In MACE, with MACE-MPA-0, the maximum shift of a host atom and outward shift of the neighbours were calculated for 17 point defects in crystals that contain zinc, and the table reports the results.

| crystal | crystal structure | defect | max. shift of a host atom (Å) | mean outward shift of neighbours (Å) |
|---|---|---|---|---|
| MgZnH4O4 | – | O vacancy (3-fold site), sheet, cell of 19 atoms | 1.1 | −1.058 |
| Zn4Te2SeS | P-42m | Se vacancy, cell of 31 atoms | 0.8 | 0.074 |
| Mg2ZnHgO4 | Amm2 | Mg vacancy, cell of 31 atoms | 0.7 | 0.286 |
| ZnGa4HgS8 | C2 | S vacancy (site 1 of 4), cell of 27 atoms | 0.6 | −0.088 |
| ZnCdO2 | P3m1 | O vacancy (next to 1 Cd and 3 Zn), cell of 31 atoms | 0.5 | −0.076 |
| Mg3Zn4CdO8 | Pm | Mg vacancy (site 3 of 3), cell of 31 atoms | 0.5 | 0.216 |
| ZnHgO2 | P3m1 | O vacancy (1-fold site), cell of 35 atoms | 0.4 | 0.358 |
| ZnSiN2 | R3m | N vacancy (next to 1 Si), cell of 27 atoms | 0.3 | −0.114 |
| La2TiZnO6 | R-3 | La vacancy, cell of 29 atoms | 0.3 | 0.262 |
| Zn2Al3GaO8 | Cm | Al-on-Zn antisite (site 1 of 2), cell of 28 atoms | 0.2 | −0.165 |
| ZnAl4Pd | I222 | Pd vacancy, −1.2% biaxial strain in the (100) plane, cell of 23 atoms | 0.2 | −0.082 |
| ZnAlInSe4 | I-4 | Al-on-In antisite, cell of 35 atoms | 0.2 | −0.190 |
| Zn2CdTe3 | P3m1 | Cd-on-Zn antisite (site 1 of 2), cell of 24 atoms | 0.2 | 0.128 |
| Mg6ZnCdO8 | P4/mmm | Cd-on-Mg antisite (site 2 of 3), cell of 32 atoms | 0.1 | 0.118 |
| ZnSnN2 | P-6m2 | N vacancy (next to 3 Sn and 2 Zn), cell of 31 atoms | 0.1 | −0.073 |
| Mn2ZnSe4 | spinel | Zn vacancy, cell of 27 atoms | 0.1 | 0.003 |
| MnZnNi6 | P4/mmm | Ni vacancy (site 1 of 2), cell of 31 atoms | 0.1 | −0.021 |

The outward shift of the neighbours ranges from −1.058 Å for the O vacancy in MgZnH4O4 to 0.358 Å for the O vacancy in ZnHgO2. Between the outward shift of the neighbours and the maximum shift of a host atom, no clear relation can be seen in these results.